Films that contain aluminium: ionisation energy and minimum direct gap

Listed are 14 films that contain aluminium. For each, ionisation energy and minimum direct gap were calculated with PBEsol+D3, using SIESTA. Before the property calculations, each structure was relaxed with PBEsol.

| crystal | crystal structure | film | ionisation energy (eV) | minimum direct gap (eV) |
|---|---|---|---|---|
| AlGa2As2P(11-20) | P3m1 | 5.9 Å | 5.21 | 0.5 |
| AlGaInSb3(100) | Imm2 | 11.1 Å | 4.49 | 0.7 |
| AlGaAg2As2I2(100) | C2 | 12.3 Å | 4.90 | 1.0 |
| Al3Ga2Sb4As(11-20) | R3m | 8.6 Å | 4.73 | 1.1 |
| NaLiAl2Se4(010) | C222_1 | 9.6 Å | 4.41 | 1.2 |
| Al5As4P(010) | Cm | 8.0 Å | 5.34 | 1.3 |
| GaAlN2(11-20) | P3m1 | 4.7 Å | 5.46 | 1.6 |
| AlInO3(11-20) | R3c | 7.7 Å | 6.62 | 1.8 |
| AlIn3P4(11-20) | P3m1 | 8.1 Å | 5.38 | 1.9 |
| Al4GaP5(11-20) | R3m | 3.9 Å | 5.78 | 2.2 |
| LiAlS2(11-20) | P3m1 | 11.3 Å | 5.89 | 2.4 |
| AlB2N3(100) | I-4m2 | 5.4 Å | 5.72 | 2.8 |
| Al2O3(11-20) | R-3c | 4.8 Å | 6.77 | 2.9 |
| LiAlO2(001) | P4_12_12 | 4.7 Å | 6.16 | 3.5 |

The largest value of minimum direct gap belongs to LiAlO2(001) (3.5 eV), the smallest to AlGa2As2P(11-20) (0.5 eV). Crystals with a larger minimum direct gap tend to have a higher ionisation energy. One exception: minimum direct gap is 1.2 eV for NaLiAl2Se4(010) and 0.5 eV for AlGa2As2P(11-20), while ionisation energy is 4.41 eV for NaLiAl2Se4(010) and 5.21 eV for AlGa2As2P(11-20), so the ionisation energy of NaLiAl2Se4(010) is lower despite its larger minimum direct gap. The 3 crystals that contain oxygen have a mean minimum direct gap of 2.7 eV. For the others, the mean is 1.5 eV.